## Ionisation energy, mean nearest-neighbour distance, layer spacing and band gap in sheets that contain molybdenum

Values of ionisation energy, mean nearest-neighbour distance, layer spacing and band gap are given for 6 sheets that contain molybdenum. All were obtained from vdW-DF-cx calculations performed with SIESTA 5.4.2.

| crystal | form | ionisation energy (eV) | mean nearest-neighbour distance (Å) | layer spacing (Å) | band gap (eV) |
|---|---|---|---|---|---|
| MoTeSe | 4 layers | 4.2 | 2.62 | 6.69 | 0.5 |
| MoTe2 | 3 layers | 4.9 | 2.74 | 7.03 | 0.8 |
| WMoS4 | 2 layers | 5.3 | 2.41 | 6.11 | 1.3 |
| MoO3 | 2 layers | 8.4 | 1.78 | 7.08 | 1.5 |
| MoS2 | turned 180°, S over S | 5.7 | 2.41 | 6.74 | 1.6 |
| ZrMo2O8 | 3 layers | 8.7 | 1.80 | 5.73 | 3.0 |

ZrMo2O8 has the largest band gap in the table, 3.0 eV. The smallest value, 0.5 eV, belongs to MoTeSe. The band gap and the ionisation energy tend to increase together across the table. MoS2 and MoO3 are one exception. MoS2 has the larger band gap of the two, 1.6 eV compared with 1.5 eV, while its ionisation energy, 5.7 eV, is lower than that of MoO3, 8.4 eV.